Here we collect calculated volume per atom and density for 12 crystals that contain iron. The calculations used LDA and were run in ABINIT.

\begin{tabular}{lrr}
\hline
crystal & volume per atom (Å³) & density (g/cm³) \\
\hline
NbFeBi (half-Heusler) & 17.697 & 11.189 \\
Zr2Fe (I4/mcm) & 17.457 & 7.556 \\
Sc2Fe (I4/mcm) & 17.061 & 4.729 \\
NbFeSb (half-Heusler) & 16.661 & 8.987 \\
CaFe2As2 (I4/mmm) & 15.232 & 6.576 \\
NbFeAs (half-Heusler) & 14.576 & 8.494 \\
Ti2Fe (I4/mcm) & 13.963 & 6.009 \\
VInFe2 (Heusler) & 12.362 & 9.317 \\
VCdFe2 (Heusler) & 12.321 & 9.267 \\
VGaFe2 (Heusler) & 10.900 & 8.849 \\
VAlFe2 (Heusler) & 10.866 & 7.244 \\
Mg2FeH6 (Fm-3m) & 6.885 & 2.961 \\
\hline
\end{tabular}

Knowing the density of a crystal in this table tells you little about its volume per atom. Density is the mean atomic mass divided by the volume per atom. With the mass in u and the volume in Å³, multiplying the quotient by 1.6605 gives the density in g/cm³.

With densities of 8.987 g/cm³ and 8.849 g/cm³, NbFeSb and VGaFe2 are hardly different in this respect. Their volumes per atom, 16.661 Å³ and 10.900 Å³, are clearly apart. Of the crystals in the table, 4 contain vanadium. Their mean volume per atom is 11.612 Å³, while the others average 14.941 Å³.